A comparison of formation energy, volume per atom and density across crystals that contain zinc

This table collects calculated formation energy, volume per atom and density for 10 crystals that contain zinc. The calculations were carried out in VASP with PBEsol. Unlike the other columns, the mean atomic mass comes straight from the formula rather than from the calculations.

```
crystal              formation energy (eV/atom)  volume per atom (Å³)  density (g/cm³)  mean atomic mass (u)
ZnHgS2O8 (Pm)                            -1.294                  12.0            5.285                    38
Zn3Sn (Cu3Au type)                        0.129                  17.4            7.501                    79
LaZn2 (P6/mmm)                           -0.325                  21.5            6.954                    90
Zn3Se2S (R3)                             -0.704                  21.3            5.012                    64
Zn2As2O7 (C2/m)                          -1.355                  11.9            4.981                    36
Zn2Hg2TeSe3 (Pm)                         -0.356                  26.9            6.912                   112
Cs6ZnCoCl10 (I-42m)                      -1.699                  33.1            3.562                    71
Ba2ZnBi2 (Ibam)                          -0.779                  36.4            6.923                   152
ZrZn2Ge (P4/mmm)                         -0.440                  16.1            7.602                    74
Zn2SiSnAs4 (Ama2)                        -0.102                  23.3            5.134                    72
```

On the whole, crystals with a larger volume per atom also have a higher mean atomic mass, although the pattern is not perfect. One exception concerns Cs6ZnCoCl10 and Zn3Sn. The volume per atom is larger for Cs6ZnCoCl10 (33.1 Å³) than for Zn3Sn (17.4 Å³), while the mean atomic mass of Cs6ZnCoCl10, at 71 u, is lower than that of Zn3Sn, at 79 u. Of the crystals in the table, Ba2ZnBi2 has the largest volume per atom (36.4 Å³) and Zn2As2O7 has the smallest volume per atom (11.9 Å³).